Exercise: band gap and formation energy for a set of crystals of space group I-42m

The values in the table were not taken from experiment but calculated with r2SCAN in VASP 6.6.1: they gave the band gap and formation energy of 16 crystals of space group I-42m. The mean atomic mass in the table was not a result of the calculations but followed directly from the formula. Whether all of these crystals can actually be made was not settled by the calculations, and some of them exist only on paper.

| crystal | band gap (eV) | formation energy (eV/atom) | mean atomic mass (u) |
|---|---|---|---|
| Cu3BiTe4 | 0.00 | -0.101 | 113.75 |
| Al3Co4SiGe4 | 0.00 | -0.185 | 52.94 |
| HfCo4Ge6 | 0.00 | -0.190 | 77.27 |
| ZnAu2SnTe4 | 0.00 | -0.199 | 136.05 |
| ZnCu2SiTe4 | 0.50 | -0.234 | 91.37 |
| TiCu2HgTe4 | 0.17 | -0.318 | 110.74 |
| TiCdCu2Te4 | 0.51 | -0.401 | 99.72 |
| NbV8MoSi6 | 0.00 | -0.547 | 47.81 |
| Al4SbAsP2 | 1.23 | -0.548 | 45.82 |
| TiCoCu2Se4 | 0.25 | -0.586 | 68.72 |
| Mg2AlCuSe4 | 1.96 | -1.101 | 56.88 |
| Cu2SiO4 | 0.47 | -1.642 | 31.31 |
| LaGa2BiO6 | 2.91 | -2.311 | 58.33 |
| ZrNb2GeO8 | 0.00 | -2.739 | 39.80 |
| CaLi2SiO4 | 6.23 | -2.954 | 18.25 |
| LaYGa2O6 | 4.15 | -2.971 | 46.33 |

Crystals with a higher formation energy mostly had a smaller band gap, though the tendency was not strict. This did not hold for TiCdCu2Te4 and ZrNb2GeO8. Although the formation energy was higher for TiCdCu2Te4 (-0.401 eV/atom) than for ZrNb2GeO8 (-2.739 eV/atom), the band gap of TiCdCu2Te4 (0.51 eV) was larger than that of ZrNb2GeO8 (0.00 eV). For the 5 entries that contain oxygen, the mean band gap came to 2.75 eV, whereas the other entries gave 0.42 eV.